**Comparison of outward shift of the neighbours and gap between filled and empty levels across tellurium vacancies**

The table below lists the outward shift of the neighbours and gap between filled and empty levels of 11 tellurium vacancies, as calculated with r2SCAN in VASP 6.6.1.

| crystal | crystal structure | defect | mean outward shift of neighbours (Å) | gap between filled and empty levels (eV) |
|---|---|---|---|---|
| Mg5Te3Se2 | C2/m | Te vacancy (site 2 of 2), cell of 39 atoms | -0.008 | 0.00 |
| CrGeTe3 | – | Te vacancy, sheet, cell of 29 atoms | -0.013 | 0.11 |
| CdHg3Te4 | R3m | Te vacancy (site 3 of 4), cell of 31 atoms | -0.539 | 0.54 |
| MgHgTe2 | R3m | Te vacancy (next to 1 Hg and 3 Mg), cell of 27 atoms | -0.187 | 0.92 |
| Zn3Te2Se | P3m1 | Te vacancy (site 3 of 4), cell of 35 atoms | -0.417 | 1.04 |
| Zn4Te3Se | Amm2 | Te vacancy (site 2 of 2), cell of 31 atoms | -0.203 | 1.22 |
| Zn5Te4Se | Cm | Te vacancy (site 2 of 4), cell of 29 atoms | -0.328 | 1.44 |
| CdTe | zinc blende | Te vacancy, cell of 31 atoms | -0.124 | 1.50 |
| ZnCd3Te4 | P-43m | Te vacancy, cell of 31 atoms | -0.370 | 1.60 |
| Mg2Cd2Te3S | Pmm2 | Te vacancy (site 2 of 2), cell of 31 atoms | -0.214 | 1.85 |
| TeO2 | P4_12_12 | Te vacancy, cell of 23 atoms | 0.369 | 1.86 |

If the crystals are sorted by outward shift of the neighbours, the values of gap between filled and empty levels show no recognisable trend.